The following table gives band gap and volume per atom for 10 crystals of three elements. The values were obtained with r2SCAN, as implemented in VASP 6.6.1. Unlike the other columns, the mean atomic mass requires no calculation beyond the formula.

```
crystal   structure  mean atomic mass (u)  band gap (eV)  volume per atom (Å³)
Cd5PbTe6       C2/m                 127.9          0.000                29.120
LaYSe2       P4/mmm                  96.4          0.000                26.272
Li2TlAg     Heusler                  81.5          0.000                17.512
MoSiC2        P-4m2                  37.0          0.000                11.752
Ge2SeS       P4/mmm                  64.1          0.000                20.935
LiTlO2     I4_1/amd                  60.8          0.640                11.918
Zr2TiO6      I4/mmm                  36.3          1.825                10.440
Sn2SeS3          C2                  68.8          2.138                29.834
MgHCl      P6_3/mmc                  20.3          3.728                19.573
BaSiF6         R-3m                  34.9          8.778                12.993
```

In general, the mean atomic mass is lower where the band gap is larger. Sn2SeS3 and MoSiC2 run against this tendency. The band gap is 2.138 eV for Sn2SeS3 and 0.000 eV for MoSiC2, but the mean atomic mass of Sn2SeS3, 68.8 u, is higher than that of MoSiC2, 37.0 u.